Crystals of space group P4/mmm that contain chlorine: density, band gap and lattice parameter a

For 6 crystals of space group P4/mmm that contain chlorine, we calculated the density, band gap and lattice parameter a. The calculations used PBE+D3(BJ) and were carried out in GPAW.

| crystal | density (g/cm³) | band gap (eV) | a (Å) |
|---|---|---|---|
| CaAg2H2Cl2 | 3.8 | 0.00 | 4.054 |
| Na2CaH2Cl2 | 1.7 | 2.65 | 4.133 |
| K2CaH2Cl2 | 1.8 | 3.50 | 4.394 |
| CuCl2 | 3.0 | 0.00 | 4.506 |
| Rb2CaH2Cl2 | 2.5 | 3.69 | 4.549 |
| Cs2CaH2Cl2 | 3.0 | 3.74 | 4.746 |

The band gap and the lattice parameter a mostly move together. A larger band gap usually comes with a larger lattice parameter a. Compare Na2CaH2Cl2 with CuCl2. The band gap is 2.65 eV for Na2CaH2Cl2 and 0.00 eV for CuCl2. The lattice parameter a is 4.133 Å for Na2CaH2Cl2 and 4.506 Å for CuCl2. So Na2CaH2Cl2 has the larger band gap but the smaller lattice parameter a. The series Na2CaH2Cl2 2.65 eV, K2CaH2Cl2 3.50 eV, Rb2CaH2Cl2 3.69 eV, Cs2CaH2Cl2 3.74 eV swaps one element for the next one down its group. Each swap raises the band gap.